**Results for crystals of four elements: band gaps**

For 7 crystals of four elements, the band gaps were calculated with revTPSS in VASP. The values are collected in the following table. The crystal structures used in these calculations had previously been relaxed with r2SCAN. The mean atomic mass follows from the chemical formula, so it does not depend on the calculations.

```json
[
  {"crystal": "AlInCu2O4 (P2/m)", "mean atomic mass (u)": 41.61, "band gap (eV)": 1.058},
  {"crystal": "Sc2GaIn2N5 (R-3m)", "mean atomic mass (u)": 45.93, "band gap (eV)": 1.626},
  {"crystal": "Sc3AgAs2Te2 (P-4m2)", "mean atomic mass (u)": 80.97, "band gap (eV)": 0.956},
  {"crystal": "Cs2AuBiI6 (P4/mmm)", "mean atomic mass (u)": 143.32, "band gap (eV)": 0.000},
  {"crystal": "AlGa2SbAs2 (Imm2)", "mean atomic mass (u)": 73.01, "band gap (eV)": 0.595},
  {"crystal": "Ni2Ir5Si2Ge2 (P3m1)", "mean atomic mass (u)": 116.36, "band gap (eV)": 0.000},
  {"crystal": "LaCeCd3Pb3 (P-4m2)", "mean atomic mass (u)": 154.73, "band gap (eV)": 0.000}
]
```

A crystal with a larger band gap usually has a lower mean atomic mass, with some exceptions. Sc2GaIn2N5 and AlInCu2O4 run against this tendency. Sc2GaIn2N5 has the larger band gap of the two (1.626 eV and 1.058 eV), while its mean atomic mass is higher (45.93 u and 41.61 u).